The table lists the minimum optical phonon frequency and bulk modulus of 10 crystals that contain germanium, calculated with PET-OMat-S in UPET 0.3.1.

```
crystal      structure  min. optical phonon at Γ (cm⁻¹)  bulk modulus (GPa)
GePb2C              Cm                               24                  40
W4MoSi7Ge3          Cm                              102                 197
ZrSi4GeN8          I-4                               85                 205
Ge4C             I-4m2                               59                  84
Mn2RuGe           Ama2                              112                 182
GeSn              C2/m                               41                  48
Si6Ge5Sn5           Cm                               32                  54
Ta2Co4Si3Ge       Amm2                               65                 198
Co4GeSn         Pmc2_1                               82                 164
Ta3GeN            Cmcm                               79                 221
```

The minimum optical phonon frequency is highest for Mn2RuGe, with 112 cm⁻¹, and lowest for GePb2C, with 24 cm⁻¹. A higher bulk modulus mostly goes with a higher minimum optical phonon frequency. One departure from this is found for Ta3GeN compared with Mn2RuGe. The bulk modulus is higher for Ta3GeN (221 GPa against 182 GPa), but the minimum optical phonon frequency is lower (79 cm⁻¹ against 112 cm⁻¹). Although the bulk modulus is almost equal for W4MoSi7Ge3 and Ta2Co4Si3Ge (197 GPa against 198 GPa), the minimum optical phonon frequency differs clearly, at 102 cm⁻¹ and 65 cm⁻¹.